### Computed density, volume per atom, basal-plane product of resistivity and mean free path and lattice parameter c, crystals of space group P4/mmm

Given: the density, volume per atom, basal-plane product of resistivity and mean free path and lattice parameter c of 7 crystals of space group P4/mmm, as calculated with PBEsol in SIESTA 5.4.2.

| crystal | density (g/cm³) | volume per atom (Å³) | basal-plane product of resistivity and mean free path (×10⁻¹⁶ Ω m²) | c (Å) |
|---|---|---|---|---|
| SnPb | 9.3 | 29.128 | 7.8 | 4.91 |
| AgPt | 15.9 | 15.783 | 6.7 | 4.19 |
| TaAl | 10.5 | 16.392 | 16.1 | 4.17 |
| TiGa | 6.4 | 15.223 | 8.5 | 3.91 |
| PtRh | 17.3 | 14.282 | 3.4 | 3.84 |
| NiRh | 11.1 | 12.048 | 4.1 | 3.52 |
| CuAu | 15.2 | 14.234 | 7.4 | 3.42 |

As a tendency, the basal-plane product of resistivity and mean free path is smaller where the density is higher. An exception: AgPt has a higher density than NiRh (15.9 g/cm³ against 11.1 g/cm³), and still its basal-plane product of resistivity and mean free path of 6.7 ×10⁻¹⁶ Ω m² is larger than that of NiRh, 4.1 ×10⁻¹⁶ Ω m². The largest basal-plane product of resistivity and mean free path belongs to TaAl, at 16.1 ×10⁻¹⁶ Ω m², and the smallest basal-plane product of resistivity and mean free path to PtRh, at 3.4 ×10⁻¹⁶ Ω m².